### Crystals of space group P6_3/mmc: calculated elastic constant C33, Young's modulus and formation energy

We calculated the elastic constant C33, Young's modulus and formation energy of 15 crystals of space group P6_3/mmc using SevenNet-0 as implemented in SevenNet, and the results are collected in the following table.

```
crystal    C33 (GPa)  Young's modulus (GPa)  formation energy (eV/atom)
CeNiAs        116.94                  74.07                      -1.057
LiTaO2        280.45                 151.52                      -2.327
VMo2N         459.48                 107.58                      -0.186
Mg4ScAlO7     237.14                 149.43                      -2.920
WMo2N         331.01                 140.23                      -0.154
Sr2Ge          38.25                  13.94                      -0.459
Ta6In5        204.42                  83.37                       0.190
LaCuO2        182.22                  65.89                      -2.372
Hf6In5        140.70                  70.48                      -0.132
LiTaSe2        94.32                  63.84                      -0.978
Cu2AuSn3      110.16                  44.90                      -0.096
LaNbGe3       121.70                  76.89                      -0.666
NaFeSn         58.96                  50.97                       0.342
Hf2GaC        176.80                 133.16                      -0.786
Sc2Zn2O5      226.54                 130.57                      -2.555
```

Across the table, the elastic constant C33 generally follows the Young's modulus: where the Young's modulus is higher, the elastic constant C33 is usually higher too. This trend does not hold for every pair, however. Of Mg4ScAlO7 and VMo2N, Mg4ScAlO7 has the higher Young's modulus (149.43 GPa against 107.58 GPa), yet its elastic constant C33 (237.14 GPa) is lower than that of VMo2N (459.48 GPa). Averaged over the 4 crystals that contain oxygen, the Young's modulus is 124.35 GPa, compared with 78.13 GPa for the others. Of all entries, LiTaO2 shows the highest Young's modulus, 151.52 GPa, and Sr2Ge the lowest, 13.94 GPa.